# Crystals of space group P3m1 that contain sulfur, band gap, minimum optical phonon frequency and lattice parameter a

This page lists the band gap, minimum optical phonon frequency and lattice parameter a of 10 crystals of space group P3m1 that contain sulfur. I calculated all values with PBE in SIESTA.

| crystal | band gap (eV) | min. optical phonon at Γ (cm⁻¹) | a (Å) |
|---|---|---|---|
| Zn3HgSeS3 | 0.15 | 20.0 | 3.981 |
| ZnCdHgS3 | 0.60 | 28.4 | 4.104 |
| Hg4SeS3 | 0.00 | 28.3 | 4.278 |
| Zn2Hg2SeS3 | 0.00 | 19.1 | 4.084 |
| Zn4TeSeS2 | 0.41 | 35.8 | 4.028 |
| Zn3CdS4 | 1.73 | 40.1 | 3.914 |
| Hg4TeSeS2 | 0.00 | 19.4 | 4.374 |
| ZnHg2SeS2 | 0.00 | 20.4 | 4.166 |
| Cd2SeS | 0.81 | 32.8 | 4.272 |
| ZnHgS2 | 0.51 | 43.1 | 4.051 |

Where the minimum optical phonon frequency is higher, the band gap is usually larger too. Hg4SeS3 does not fit the trend. Compared with Zn3HgSeS3, its minimum optical phonon frequency is higher (28.3 cm⁻¹ against 20.0 cm⁻¹), while its band gap is smaller (0.00 eV against 0.15 eV). Of the entries, 3 contain cadmium. Their mean band gap is 1.05 eV, while the other crystals come to 0.15 eV. I expect the PBE band gaps to be on the small side, since PBE usually gives smaller gaps than measurement.